Below are elastic constant C11 and Poisson's ratio of 19 crystals of space group P3m1 that contain arsenic. We calculated them with UPET at the PET-OMAD-S level.

| crystal | C11 (GPa) | Poisson's ratio |
|---|---|---|
| Al2InSbAs2 | 87.04 | 0.298 |
| GaInAsP3 | 102.53 | 0.341 |
| HfMoAsC | 294.09 | 0.275 |
| AlIn5Sb4As2 | 76.46 | 0.303 |
| Ga3In2AsN6 | 200.31 | 0.356 |
| Al2InAs3 | 108.51 | 0.288 |
| In3As2P | 98.35 | 0.294 |
| Ga3AsP2 | 138.16 | 0.258 |
| GaIn2As3 | 97.12 | 0.287 |
| Al2AsN | 129.62 | 0.357 |
| GaInAs2 | 98.51 | 0.285 |
| PdPtSbAs | 148.81 | 0.433 |
| Al6SbAs4P | 110.78 | 0.289 |
| AlIn2As3 | 99.19 | 0.293 |
| Al2In6AsP7 | 109.88 | 0.293 |
| Ga5InAs5N | 89.93 | 0.358 |
| Ga3As2P | 128.56 | 0.263 |
| Ga5InSbAs5 | 105.24 | 0.270 |
| In3AsP2 | 106.79 | 0.297 |

We see no clear pattern between elastic constant C11 and Poisson's ratio in this set. HfMoAsC has the highest elastic constant C11 here (294.09 GPa). AlIn5Sb4As2 has the lowest (76.46 GPa). Compare Al2AsN and Ga3As2P. The elastic constant C11 is almost equal (129.62 GPa and 128.56 GPa). The Poisson's ratio is clearly different (0.357 and 0.263).